**Films with (110) faces: mean nearest-neighbour distance and maximum atomic spin moment**

The values in the table are not measured but calculated: mean nearest-neighbour distance and maximum atomic spin moment for 9 films with (110) faces, obtained with PBE in VASP.

```
crystal        crystal structure                     film  mean nearest-neighbour distance (Å)  max. spin moment of an atom (μB)
CoNiSi2(110)                Pmm2                    4.4 Å                                 2.31                             0.000
CoSi(110)              CsCl type                    7.9 Å                                 2.35                             0.367
FeCo(110)                      –   8 Å, Co at the surface                                 2.40                             2.525
Fe3Co2(110)                    –  10 Å, Co at the surface                                 2.41                             2.544
Fe(110)                      bcc                    4.0 Å                                 2.42                             2.600
AlFe2Co3(110)             P4/mmm                    6.1 Å                                 2.41                             2.830
FeCo4(110)                I4/mmm                    3.5 Å                                 2.38                             2.882
FeRh(110)              CsCl type                    4.3 Å                                 2.52                             3.242
MnNi(110)                 P4/mmm                    8.3 Å                                 2.48                             3.735
```

- The mean nearest-neighbour distance ranges from 2.31 Å for CoNiSi2(110) up to 2.52 Å for FeRh(110).
- Crystals with a larger maximum atomic spin moment mostly have a larger mean nearest-neighbour distance as well.
- A case that runs against it is FeCo4(110), whose maximum atomic spin moment of 2.882 μB exceeds the 2.544 μB of Fe3Co2(110), while its mean nearest-neighbour distance of 2.38 Å is smaller than the value for Fe3Co2(110), 2.41 Å.